The band gaps below are computed values. We got them with r2SCAN in VASP, for 11 crystals of space group C222 that contain oxygen. The structures weren't relaxed with the same method. That was done beforehand with PBEsol. One column doesn't come from the calculations: the mean atomic mass. You get that from the formula.

```
crystal   mean atomic mass (u)  band gap (eV)
SiC2O6                      16            7.3
Zr2GeO6                     39            5.1
Hf2GeO6                     58            4.9
Ti2GeO6                     29            4.2
Ti2SnO6                     34            4.1
Si2SnO6                     30            3.9
Ti3SiO8                     25            2.4
TaNb3O8                     49            0.0
Nb3VO8                      38            0.0
TiNb3O8                     38            0.0
HfTiV2O8                    38            0.0
```

Look at Ti2GeO6 4.2 eV, Zr2GeO6 5.1 eV, Hf2GeO6 4.9 eV. One element walking down its group. The band gap changes direction along the way. The band gap doesn't tell you much about the mean atomic mass here. They aren't related in any clear way. There are 3 crystals here that contain niobium. On average their band gap is 0.0 eV, against 4.0 eV for the remaining ones.